The table lists the band gap and mean nearest-neighbour distance of 11 crystals of three elements, calculated with LDA in CP2K 2026.2. The mean atomic mass follows directly from the formula.

\begin{tabular}{lrrr}
\hline
crystal & band gap (eV) & mean nearest-neighbour distance (Å) & mean atomic mass (u) \\
\hline
MgCdTe2 (Cm) & 1.408 & 2.7810 & 98.0 \\
Cd5Te4S (Imm2) & 0.440 & 2.6808 & 110.5 \\
MgAgAs (half-Heusler) & 0.000 & 2.6705 & 69.0 \\
CsLaSi4 (C222\_1) & 0.000 & 2.6569 & 64.0 \\
Al2InAs3 (I-4m2) & 1.078 & 2.4713 & 65.6 \\
MgSc2S4 (spinel) & 1.288 & 2.4646 & 34.6 \\
AlNiCu (P3m1) & 0.000 & 2.4275 & 49.7 \\
Ga4As3P (Cm) & 0.680 & 2.3890 & 66.8 \\
ZrNCl (Pmmn) & 1.768 & 2.2696 & 46.9 \\
ZnSnN2 (R3m) & 0.000 & 2.0126 & 53.0 \\
Mg2Zn3O5 (I-4m2) & 1.483 & 1.9601 & 32.5 \\
\hline
\end{tabular}

The mean nearest-neighbour distance is largest for MgCdTe2, at 2.7810 Å, and smallest for Mg2Zn3O5, at 1.9601 Å. Where the mean atomic mass is higher, the mean nearest-neighbour distance tends to be larger too. Compare ZnSnN2 and MgSc2S4: the mean atomic mass is 53.0 u against 34.6 u, so higher for ZnSnN2, but the mean nearest-neighbour distance of ZnSnN2, 2.0126 Å, is smaller than the 2.4646 Å of MgSc2S4. The same holds for Ga4As3P relative to CsLaSi4: with 66.8 u against 64.0 u, Ga4As3P has the higher mean atomic mass, and its mean nearest-neighbour distance is nevertheless smaller, at 2.3890 Å against 2.6569 Å. LDA usually gives band gaps smaller than those measured.